Results for effective electron mass and minimum direct gap of crystals of space group Cm that contain oxygen

The following table gives the calculated effective electron mass and minimum direct gap of 10 crystals of space group Cm that contain oxygen. The calculations were carried out with r2SCAN in VASP 6.6.1.

```
crystal     electron mass (mₑ)  minimum direct gap (eV)
TaNbAl2O8                 2.76                     4.33
LiZrTiBiO6                2.22                     3.50
La5LuO9                   1.53                     4.34
LuNb2AlO8                 1.25                     3.77
BaSrHfTiO6                0.69                     2.94
HfSnS3O                   0.43                     0.80
ZrSnPb2O6                 0.35                     3.06
Si2Sn2SO7                 0.33                     1.55
MgZn3Cd2O6                0.18                     0.96
Zn3CdO4                   0.14                     0.75
```

As a rule, though not without exceptions, the crystals with the larger effective electron masses are also those with the larger minimum direct gaps. Comparison of HfSnS3O with Si2Sn2SO7 shows a departure from this pattern. The effective electron mass of HfSnS3O is larger (0.43 mₑ compared with 0.33 mₑ), whereas its minimum direct gap is smaller (0.80 eV compared with 1.55 eV).

A mean effective electron mass of 0.37 mₑ is obtained for the 3 crystals that contain tin, as compared with 1.25 mₑ for the others. The values of the effective electron mass extend from 0.14 mₑ, obtained for Zn3CdO4, up to 2.76 mₑ, obtained for TaNbAl2O8.